### Mean nearest-neighbour distance and density of crystals that contain fluorine

This table covers mean nearest-neighbour distance and density for 10 crystals that contain fluorine. The numbers come from calculations. They were run in MACE 0.3.16 with MACE-MPA-0. The mean atomic mass is not a calculated result. It follows from the formula.

```
crystal      structure  mean nearest-neighbour distance (Å)  density (g/cm³)  mean atomic mass (u)
ScF3         ReO3 type                                2.038             2.50                 25.49
RbF        zinc blende                                2.718             2.81                 52.23
NaAsF6             R-3                                1.902             3.12                 26.49
Cs2NaFeF6        Fm-3m                                2.277             4.23                 45.86
CoNiF4            Cmmm                                2.042             4.51                 32.27
BaPdF4          I4/mcm                                2.131             4.84                 53.29
LuF3         ReO3 type                                2.124             5.02                 57.99
CdF2            rutile                                2.271             5.12                 50.14
BaCdPF          P4/nmm                                2.708             5.34                 74.93
PbF2              Pnma                                2.449             8.04                 81.73
```

Among these crystals, PbF2 has the highest density. ScF3 has the lowest one. The density tends to follow the mean atomic mass. Crystals whose mean atomic mass is higher mostly have a density that is higher. Not every pair fits. RbF has the higher mean atomic mass, 52.23 u compared with 32.27 u for CoNiF4. Its density, 2.81 g/cm³, is lower than the 4.51 g/cm³ of CoNiF4. The atoms of RbF are heavier than those of CoNiF4. Still, RbF is less dense. Its volume per atom is 30.909 Å³. For CoNiF4 it is 11.880 Å³. Density is mean atomic mass divided by volume per atom. So this difference in volume explains the result. A further exception follows. For BaPdF4, the mean atomic mass is 53.29 u. For CdF2, it is 50.14 u. So BaPdF4 has the higher mean atomic mass. But the density of BaPdF4 is lower, at 4.84 g/cm³ against 5.12 g/cm³ for CdF2. BaPdF4 is the less dense crystal, although its atoms are heavier. The volume per atom settles it. It is 18.264 Å³ for BaPdF4 and 16.260 Å³ for CdF2. Density equals mean atomic mass over volume per atom. The larger volume outweighs the larger mass.